### Computed lattice parameter b and lattice parameter c for crystals of space group Cmme that contain silicon

The lattice parameter b and lattice parameter c of 7 crystals of space group Cmme that contain silicon are listed in the table below. All values were calculated with PBE in GPAW.

```
crystal  b (Å)   c (Å)
ZrMoSi4  8.241  9.4723
HfMoSi4  8.234  9.3945
NbMoSi4  8.049  9.1947
RuMoSi4  7.770  9.1944
TiMoSi4  8.039  9.1445
WMoSi4   7.877  9.1240
CoMoSi4  7.727  8.8546
```

Crystals with a larger lattice parameter b tend to have a larger lattice parameter c as well. Counter to the trend, TiMoSi4 shows a lattice parameter c of 9.1445 Å, which is smaller than the 9.1944 Å found for RuMoSi4, even though TiMoSi4 has the larger lattice parameter b (8.039 Å against 7.770 Å). In the sequence TiMoSi4 9.1445 Å, ZrMoSi4 9.4723 Å, HfMoSi4 9.3945 Å, only one element changes, moving down its group, yet the lattice parameter c neither increases nor decreases throughout.